The table lists net spin moments per atom for 9 crystals of four elements, calculated with r2SCAN+D3(BJ) in the unnamed plane-wave code. Geometry came from a prior PBE+D3(BJ) relaxation. Atomic masses were taken from the formulas. They are not calculation output.

```
crystal    structure  mean atomic mass (u)  net moment per atom (μB)
VReTe2S2       P-6m2                 92.75                     0.228
MgTiP2Se6         C2                 60.79                     0.187
VPtTe2Se2         Pm                109.86                     0.178
VMoTe2S2        P3m1                 77.70                     0.151
ScCuAsCl         R3m                 54.72                     0.145
MgTiP2Te6         C2                 89.97                     0.112
ReW2MoS8       P-6m2                 75.53                     0.069
ZrReTe2S2      P-6m2                 99.46                     0.063
TaReW2S8       P-6m2                 82.61                     0.057
```

Net spin moment per atom is largest for VReTe2S2, at 0.228 μB, and smallest for TaReW2S8, at 0.057 μB. Sorting by mean atomic mass gives no recognisable pattern in net spin moment per atom.